UPET was used to compute the elastic constant C11, lattice parameter a and Young's modulus of 10 crystals with the cubic perovskite structure that contain oxygen with PET-MAD-S 1.6. The table collects the results.

| crystal | C11 (GPa) | a (Å) | Young's modulus (GPa) |
|---|---|---|---|
| AgWO3 | 465 | 3.8910 | 235 |
| GeSnO3 | 330 | 4.0150 | 207 |
| SrMoO3 | 311 | 3.9705 | 202 |
| HfPbO3 | 338 | 4.1293 | 226 |
| BaTiO3 | 302 | 3.9936 | 280 |
| MgSnO3 | 349 | 3.9797 | 217 |
| CaSnO3 | 338 | 4.0185 | 241 |
| SrZrO3 | 332 | 4.1434 | 235 |
| PbTiO3 | 295 | 3.9341 | 245 |
| SrHfO3 | 363 | 4.1155 | 263 |

The Young's modulus ranges from 202 GPa for SrMoO3 up to 280 GPa for BaTiO3. The lattice parameter a and the Young's modulus show no clear link in this table.